Here we compare 12 crystals that contain indium by their Debye temperature, elastic constant C33, formation energy and volume per atom. Every value comes from a PET-OMAD-S calculation in UPET 0.3.1.

| crystal | elastic Debye temperature (K) | C33 (GPa) | formation energy (eV/atom) | volume per atom (Å³) |
|---|---|---|---|---|
| YSc3InN5 (R3m) | 671.40 | 362.06 | −1.5636 | 12.032 |
| ScInN2 (R3m) | 399.20 | 223.71 | −0.8671 | 14.819 |
| Al2Ga3InP6 (P3m1) | 391.85 | 159.31 | −0.4031 | 21.082 |
| ScInN2 (I-42d) | 388.70 | 170.18 | −0.8670 | 14.834 |
| TiIn (P4/mmm) | 336.79 | 143.33 | −0.2112 | 18.449 |
| GaIn4P5 (I-4m2) | 302.96 | 95.37 | −0.2292 | 24.294 |
| AlIn2As3 (I-4m2) | 260.05 | 79.91 | −0.2635 | 26.325 |
| Ca4In4Sb3As (R3m) | 255.35 | 79.04 | −0.5792 | 29.481 |
| InCdAsS (R3m) | 224.73 | 94.82 | −0.3978 | 26.590 |
| In2BSb3 (I-4m2) | 212.75 | 89.08 | 0.2647 | 28.209 |
| Ga2In5Sb7 (R3m) | 201.28 | 80.45 | −0.0740 | 32.861 |
| AlInBi2 (R-3m) | 152.60 | 54.78 | 0.1093 | 27.657 |

The table shows an opposing tendency: a larger volume per atom usually goes with a lower Debye temperature. Compare Ca4In4Sb3As with AlInBi2. The volume per atom is larger for Ca4In4Sb3As, 29.481 Å³ against 27.657 Å³, and still the Debye temperature of Ca4In4Sb3As is higher: 255.35 K against 152.60 K. YSc3InN5 has the highest Debye temperature in the table, 671.40 K, while AlInBi2 has the lowest, 152.60 K.